With PBE in GPAW 26.7.0, the change in volume per atom and distance to the site's neighbours were calculated for 19 point defects in crystals that contain germanium, and the table collects the results.

```
crystal     crystal structure                                             defect  change in volume (%)  mean distance to neighbours (Å)
Ge7Sn                   I-42m                         As-doped, cell of 32 atoms                  -0.4                           2.5800
Si3Ge5Sn2                  Cm                         Ga-doped, cell of 30 atoms                  -1.5                           2.4884
GeSe2                   I-42d                         Cl-doped, cell of 24 atoms                   2.4                           2.4488
W3MoSi4Ge4               I4mm                                             25% In                   5.3                           2.7965
SiGe                     Amm2  12.5% Al, −1.2% biaxial strain in the (100) plane                   0.8                           2.4392
ZnGeAs2                 I-42d                         Al-doped, cell of 32 atoms                   1.1                           2.5054
LaIrGe3                  I4mm                                           16.7% Ga                   0.0                           2.6244
Si3Ge4Pb                   Pm                                           8.33% Bi                   3.3                           2.8004
Si2Ge                    C2/m                                             25% Ga                   0.5                           2.4574
GeSn              zinc blende                                           12.5% In                  -0.2                           2.6522
SiGe7                    P3m1                         Al-doped, cell of 32 atoms                   0.0                           2.4756
CaGe2               CdI2 type                         Na-doped, cell of 27 atoms                   0.3                           3.0667
SiGe15                     Pm                                            3.33% P                  -0.1                           2.4744
Zr4Co7Ge6               Im-3m                                           12.5% Hf                  -0.1                           2.8049
SiGeO4                     C2                                            4.17% N                  -0.7                           1.7116
Si2GeN4                 I-42d                         Se-doped, cell of 28 atoms                   6.2                           2.3104
GeSn2Te2Se                 Cm                                              25% I                   1.1                           3.2361
In2Ge2O7                 C2/m                                            14.3% N                   1.6                           1.8301
Si3Ge4Sn                 Amm2  12.5% Bi, −2.4% biaxial strain in the (010) plane                   4.1                           2.7027
```

In this table, the change in volume per atom and the distance to the site's neighbours show no clear connection.